Elastic constant C11 and bulk modulus for a set of crystals of two elements

The table below lists the elastic constant C11 and bulk modulus of 6 crystals of two elements, calculated with revPBE+D3(BJ) in CP2K 2026.2.

```
crystal	structure	C11 (GPa)	bulk modulus (GPa)
Bi2Te3	R-3m	83.8	41
Bi2Se3	R-3m	97.7	48
InN	wurtzite	199.3	127
GaN	wurtzite	330.6	181
AlN	wurtzite	392.9	205
BN	wurtzite	970.9	385
```

Among these crystals, BN has the highest bulk modulus, at 385 GPa, and Bi2Te3 the lowest, at 41 GPa. The order of the crystals by bulk modulus matches their order by elastic constant C11 in every position. For BN 385 GPa, AlN 205 GPa, GaN 181 GPa, InN 127 GPa, where a single element moves down its group, the bulk modulus falls from each crystal to the next.